The following table holds gap between filled and empty levels and substitution energy of 10 point defects in crystals that contain chlorine, as computed with PBE in GPAW 26.7.0.

| crystal | crystal structure | defect | gap between filled and empty levels (eV) | substitution energy (eV) |
|---|---|---|---|---|
| CsCl | CsCl type | Br-doped, cell of 32 atoms | 4.9 | 0.281 |
| K6BrCl5 | P2/m | Cu-doped, cell of 24 atoms | 2.9 | 3.638 |
| LiAgCl2 | C2/m | Na-doped, cell of 32 atoms | 2.0 | −0.051 |
| MgCl2 | P4_2/mnm | Te-doped, −1% biaxial strain in the (001) plane, cell of 24 atoms | 0.9 | 3.600 |
| K2NaCl3 | P-3m1 | Hg-doped, cell of 24 atoms | 0.1 | 3.392 |
| Li2BrCl | P4/mmm | Ca-doped, cell of 32 atoms | 0.0 | 1.664 |
| CuCl | zinc blende | Te-doped, cell of 32 atoms | 0.0 | 1.034 |
| CoCl2 | I-42d | Bi-doped, cell of 30 atoms | 0.0 | 0.415 |
| AlCl3 | – | Cd-doped, sheet, cell of 32 atoms | 0.0 | 3.829 |
| Cs2HfCl6 | Fm-3m | Te-doped, cell of 36 atoms | 0.0 | 3.478 |

The gap between filled and empty levels does not follow the substitution energy in any clear way here. Cu-doped K6BrCl5 and Te-doped MgCl2 have nearly the same substitution energy (3.638 eV and 3.600 eV), but their gap between filled and empty levels differs clearly: 2.9 eV against 0.9 eV.